## Density of states near the Fermi level and Fermi velocity in a set of crystals of two elements

This table holds calculated density of states near the Fermi level and Fermi velocity for 10 crystals of two elements. The method was PBE+SOC, run in GPAW. The structures were relaxed beforehand with PBEsol. One column is different: the mean atomic mass is taken from the formula, not from the calculations.

```json
[
  {"crystal": "Hf2Cu", "structure": "I4/mmm", "DOS within 0.2 eV of the Fermi level (states/eV per atom)": 0.48, "mean Fermi velocity (×10⁵ m/s)": 3.968, "mean atomic mass (u)": 140},
  {"crystal": "Hf2Pd", "structure": "I4/mmm", "DOS within 0.2 eV of the Fermi level (states/eV per atom)": 0.60, "mean Fermi velocity (×10⁵ m/s)": 4.683, "mean atomic mass (u)": 154},
  {"crystal": "Al3Ag", "structure": "I4/mmm", "DOS within 0.2 eV of the Fermi level (states/eV per atom)": 0.33, "mean Fermi velocity (×10⁵ m/s)": 13.321, "mean atomic mass (u)": 47},
  {"crystal": "YTe", "structure": "WC type", "DOS within 0.2 eV of the Fermi level (states/eV per atom)": 1.32, "mean Fermi velocity (×10⁵ m/s)": 2.718, "mean atomic mass (u)": 108},
  {"crystal": "PtTe", "structure": "WC type", "DOS within 0.2 eV of the Fermi level (states/eV per atom)": 0.57, "mean Fermi velocity (×10⁵ m/s)": 4.753, "mean atomic mass (u)": 161},
  {"crystal": "Si3C", "structure": "R3m", "DOS within 0.2 eV of the Fermi level (states/eV per atom)": 0.21, "mean Fermi velocity (×10⁵ m/s)": 7.471, "mean atomic mass (u)": 24},
  {"crystal": "NbN", "structure": "rock salt", "DOS within 0.2 eV of the Fermi level (states/eV per atom)": 0.48, "mean Fermi velocity (×10⁵ m/s)": 8.499, "mean atomic mass (u)": 53},
  {"crystal": "WN", "structure": "WC type", "DOS within 0.2 eV of the Fermi level (states/eV per atom)": 0.53, "mean Fermi velocity (×10⁵ m/s)": 6.581, "mean atomic mass (u)": 99},
  {"crystal": "HfSi2", "structure": "Immm", "DOS within 0.2 eV of the Fermi level (states/eV per atom)": 0.57, "mean Fermi velocity (×10⁵ m/s)": 5.547, "mean atomic mass (u)": 78},
  {"crystal": "CuMo", "structure": "R-3m", "DOS within 0.2 eV of the Fermi level (states/eV per atom)": 0.73, "mean Fermi velocity (×10⁵ m/s)": 5.764, "mean atomic mass (u)": 80}
]
```

Compare the Fermi velocity with the mean atomic mass. In most cases the crystal whose Fermi velocity is higher has the lower mean atomic mass. PtTe and YTe break the pattern. With 4.753 ×10⁵ m/s against 2.718 ×10⁵ m/s, PtTe has the higher Fermi velocity. Its mean atomic mass of 161 u is higher than the 108 u of YTe. Of all the crystals here, Al3Ag has the highest Fermi velocity: 13.321 ×10⁵ m/s. At the other end sits YTe, with 2.718 ×10⁵ m/s.